Crystals that contain oxygen and their effective electron mass and minimum direct gap

The table below lists effective electron mass and minimum direct gap for 18 crystals that contain oxygen. All values are calculated, using LDA in GPAW. All crystal structures come from an earlier relaxation with PBEsol.

| crystal | electron mass (mₑ) | minimum direct gap (eV) |
|---|---|---|
| ZnSnO3 (R32) | 0.186 | 1.2 |
| BaSn2PbO6 (I4mm) | 0.210 | 0.9 |
| SnO2 (I4_1/amd) | 0.215 | 1.8 |
| Ga2O3 (R-3c) | 0.226 | 2.9 |
| Zn2GeO3 (P6_3mc) | 0.280 | 1.0 |
| MgAgBO3 (P6_3/mmc) | 0.334 | 1.3 |
| NaBiO3 (R-3) | 0.342 | 1.3 |
| Na2SnO3 (Cmcm) | 0.384 | 2.0 |
| GeO2 (P3_221) | 0.400 | 3.4 |
| PbSb2O6 (P-31m) | 0.404 | 2.3 |
| HfZnO3 (R-3) | 0.406 | 4.2 |
| ScAgO2 (P6_3/mmc) | 0.595 | 2.7 |
| P2O5 (Fdd2) | 0.602 | 5.3 |
| SiGeO4 (P2) | 0.632 | 4.2 |
| LiCNO (R3m) | 0.691 | 4.7 |
| GeTeO4 (Cmmm) | 0.876 | 1.6 |
| TaGaO4 (P2/c) | 0.906 | 3.5 |
| CdTiO3 (R-3) | 1.984 | 3.0 |

The effective electron mass ranges from 0.186 mₑ for ZnSnO3 to 1.984 mₑ for CdTiO3. Minimum direct gap and effective electron mass tend to go together. Where the minimum direct gap is larger, the effective electron mass is usually larger too. It doesn't hold for every pair. GeO2 has a minimum direct gap of 3.4 eV and GeTeO4 one of 1.6 eV. Still, the effective electron mass of GeO2 (0.400 mₑ) is smaller than that of GeTeO4 (0.876 mₑ).